**Electron affinity, ionisation energy and band gap for a set of single layers**

The table below lists the calculated electron affinity, ionisation energy and band gap of 9 single layers, obtained with PBE in Quantum ESPRESSO.

| crystal | electron affinity (eV) | ionisation energy (eV) | band gap (eV) |
|---|---|---|---|
| Al2SeS2 | 3.518 | 4.053 | 0.5 |
| SbAsTe2Se | 4.268 | 4.954 | 0.7 |
| GeSnS2 | 3.128 | 4.783 | 1.7 |
| In2ICl | 2.801 | 4.802 | 2.0 |
| ScTeCl | 4.910 | 6.949 | 2.0 |
| As4SeS5 | 3.751 | 5.922 | 2.2 |
| PbI2 | 3.948 | 6.468 | 2.5 |
| SrCdBr4 | 4.185 | 7.348 | 3.2 |
| SrCa3Cd4Br16 | 4.136 | 7.426 | 3.3 |

Of all entries, SrCa3Cd4Br16 shows the highest ionisation energy (7.426 eV), while Al2SeS2 shows the lowest (4.053 eV). Ionisation energy and band gap tend to move together here, a higher ionisation energy mostly coming with a larger band gap. ScTeCl runs against this trend. Its ionisation energy is higher than that of As4SeS5 (6.949 eV against 5.922 eV), yet its band gap is smaller (2.0 eV against 2.2 eV). Averaged over the 3 crystals that contain sulfur, the ionisation energy comes to 4.919 eV, compared with 6.324 eV for the rest.